Data set: densities of states near the Fermi level of crystals of three elements

The data set covers 7 crystals of three elements. Their densities of states near the Fermi level are computed values, from PBE calculations run in FLEUR MaX-R8.1. All structures were relaxed with PBEsol in an earlier step, and were not relaxed again for these calculations. Mean atomic mass depends only on the formula, so it is listed as given rather than computed.

| crystal | mean atomic mass (u) | DOS within 0.2 eV of the Fermi level (states/eV per atom) |
|---|---|---|
| Sc3InB (Pm-3m) | 52 | 1.0 |
| Ti3InC (Pm-3m) | 54 | 0.7 |
| ZrTiN2 (R-3m) | 42 | 0.4 |
| HfMo3N4 (P-3m1) | 65 | 0.4 |
| Na6TeC (Pmmm) | 35 | 0.3 |
| TaW4C5 (P-6m2) | 98 | 0.3 |
| CaAl2Ge2 (P-3m1) | 48 | 0.1 |

At 1.0 states/eV per atom, the density of states near the Fermi level of Sc3InB is the highest in the table, whereas that of CaAl2Ge2, at 0.1 states/eV per atom, is the lowest. No consistent link between mean atomic mass and density of states near the Fermi level is apparent in these data.